Calculated band gaps for 16 crystals that contain tellurium are tabulated here. Method: HSE06+D3(BJ), program: VASP 6.6.1. Geometries come from an earlier relaxation with PBEsol. Unlike the other columns, the mean atomic mass needs no calculation: the formula fixes it.

| crystal | structure | mean atomic mass (u) | band gap (eV) |
|---|---|---|---|
| LiAgTe | P4/nmm | 81 | 0.00 |
| Zn3CdTe4 | P-43m | 102 | 2.01 |
| Cu2HgSiTe4 | I-42m | 108 | 0.82 |
| MgCd2HgTe4 | Cm | 120 | 1.52 |
| ZnCdTe2 | P-4m2 | 108 | 1.80 |
| Mg2TeS | P3m1 | 52 | 2.38 |
| AlInCu2Te4 | I-4 | 97 | 1.47 |
| AlGaHgTe4 | I-4 | 115 | 1.88 |
| BeTe | zinc blende | 68 | 2.61 |
| BeTe | wurtzite | 68 | 2.87 |
| Hg2TeS | P3m1 | 140 | 0.00 |
| LiInTe2 | P3m1 | 94 | 0.69 |
| La2TeS2 | I4/mmm | 94 | 1.83 |
| LaCuTeO | P4/nmm | 87 | 2.17 |
| MgTe | wurtzite | 76 | 3.28 |
| Hg3Te2S | P3m1 | 148 | 0.00 |

Where the band gap is larger, the mean atomic mass is lower in most cases. AlGaHgTe4 and LiAgTe run against this: AlGaHgTe4 has the larger band gap (1.88 eV against 0.00 eV), yet its mean atomic mass is higher, 115 u against 81 u. Averaged over the 5 crystals that contain mercury, the band gap is 0.84 eV, against 1.92 eV for the remaining ones.